Density of states near the Fermi level and net spin moment per atom across films that contain oxygen

This table gives calculated density of states near the Fermi level and net spin moment per atom for 16 films that contain oxygen. The calculations used PBEsol and were run in SIESTA.

```
crystal         crystal structure                     film  DOS within 0.2 eV of the Fermi level (states/eV per atom)  net moment per atom (μB)
VGeO4(100)                   Cmmm                   12.7 Å                                                       0.25                     0.145
HfVO4(010)                   Cmmm                    9.9 Å                                                       0.38                     0.167
SrNiO2(001)                  Cmcm                    5.6 Å                                                       0.72                     0.167
NaCoO2(010)                  Pmmn                    8.6 Å                                                       0.51                     0.245
CrPbO4(010)                  Cmmm                    6.7 Å                                                       0.41                     0.312
VO2(100)                   rutile                   11.3 Å                                                       0.45                     0.333
CoSb2O6(100)             P4_2/mnm                    4.7 Å                                                       0.44                     0.350
Mg3CoO4(110)                    –  12 Å, Co at the surface                                                       0.33                     0.375
CrAg2O2(10-10)              P-3m1                    7.6 Å                                                       0.35                     0.529
V2O3(0001)                   R-3c                    9.5 Å                                                       0.55                     0.571
TiCoO3(0001)                  R-3                    4.6 Å                                                       0.46                     0.600
CdCoO2(10-10)                R-3m                    4.4 Å                                                       0.65                     0.609
CrO2(100)                P4_2/mnm                    6.6 Å                                                       0.40                     0.667
Cr2SO3(100)                     –    9 Å, S at the surface                                                       0.35                     0.667
LiFeO2(001)              I4_1/amd                    4.1 Å                                                       0.33                     1.047
FeNiCuO3(001)                   –  13 Å, Cu at the surface                                                       0.62                     1.053
```

The largest net spin moment per atom belongs to FeNiCuO3(001) (1.053 μB), the smallest net spin moment per atom to VGeO4(100) (0.145 μB). The net spin moment per atom does not follow the density of states near the Fermi level in any clear way. The 4 crystals that contain vanadium have a mean net spin moment per atom of 0.304 μB, the rest one of 0.552 μB.